For 8 crystals that contain bismuth we list here the Fermi velocity, volume per atom and density, which were obtained from calculations with revPBE, carried out in SIESTA. The mean atomic mass is listed alongside the calculated values, although it follows simply from the composition given by the formula.

| crystal | mean Fermi velocity (×10⁵ m/s) | volume per atom (Å³) | mean atomic mass (u) | density (g/cm³) |
|---|---|---|---|---|
| LaBi (NiAs type) | 3.5 | 39.2 | 173.9 | 7.37 |
| LaBi (CsCl type) | 3.3 | 34.7 | 173.9 | 8.33 |
| GaTlBi2 (P4/mmm) | 6.9 | 31.2 | 173.0 | 9.22 |
| AuBiTeSe (R3m) | 6.4 | 27.6 | 153.1 | 9.20 |
| Zn2PbBi (Pm) | 9.4 | 25.1 | 136.7 | 9.05 |
| Ni2AuBi (Heusler) | 4.6 | 16.2 | 130.8 | 13.45 |
| LiBi (P4/mmm) | 12.4 | 24.9 | 108.0 | 7.20 |
| MgGeBiP (R3m) | 7.1 | 27.6 | 84.2 | 5.06 |

- Of the crystals listed, LiBi has the highest Fermi velocity, 12.4 ×10⁵ m/s, and LaBi (CsCl type) the lowest, at 3.3 ×10⁵ m/s.
- A tendency can be seen between the two properties, in that a higher mean atomic mass usually comes with a lower Fermi velocity.
- The tendency does not hold everywhere. Compared with Ni2AuBi, GaTlBi2 has the higher mean atomic mass (173.0 u against 130.8 u) but a Fermi velocity that is higher, 6.9 ×10⁵ m/s against 4.6 ×10⁵ m/s.